**Effective hole mass and effective electron mass of crystals that contain oxygen**

The table lists effective hole mass and effective electron mass for 17 crystals that contain oxygen. All values were calculated with vdW-DF-cx in SIESTA. The geometries are PBE-relaxed.

| crystal | structure | hole mass (mₑ) | electron mass (mₑ) |
|---|---|---|---|
| ZnCdSn2O6 | R3 | 2.60 | 0.2 |
| Ge3SnO8 | Immm | 1.37 | 0.2 |
| MgSnO3 | R3m | 1.48 | 0.2 |
| MgZnSn2O6 | R3 | 2.29 | 0.2 |
| MgZnO2 | Pm | 0.91 | 0.3 |
| HfTiCd2O6 | I4/m | 2.47 | 0.3 |
| ZrHfPb2O6 | Pmm2 | 0.61 | 0.3 |
| Mg4ZnO5 | R-3m | 1.17 | 0.4 |
| LiMg6GaO8 | P4/mmm | 1.41 | 0.4 |
| CaGa2Si2O8 | P-3c1 | 2.73 | 0.4 |
| MgTiO3 | R3m | 1.50 | 0.5 |
| Ba3MgZn2B3O9F3 | R3 | 2.12 | 0.5 |
| Sr2CaHf2O7 | I4mm | 1.37 | 0.5 |
| LaY7H8O8 | P4mm | 0.63 | 0.6 |
| TiSnPb2O6 | Pmm2 | 0.62 | 0.6 |
| Ba2SrTi3O9 | P4mm | 1.26 | 0.6 |
| HfO2 | P2_1/c | 2.29 | 1.4 |

Knowing the effective hole mass of a crystal here says little about its effective electron mass. CaGa2Si2O8 has the largest effective hole mass in the table: 2.73 mₑ. ZrHfPb2O6 has the smallest: 0.61 mₑ.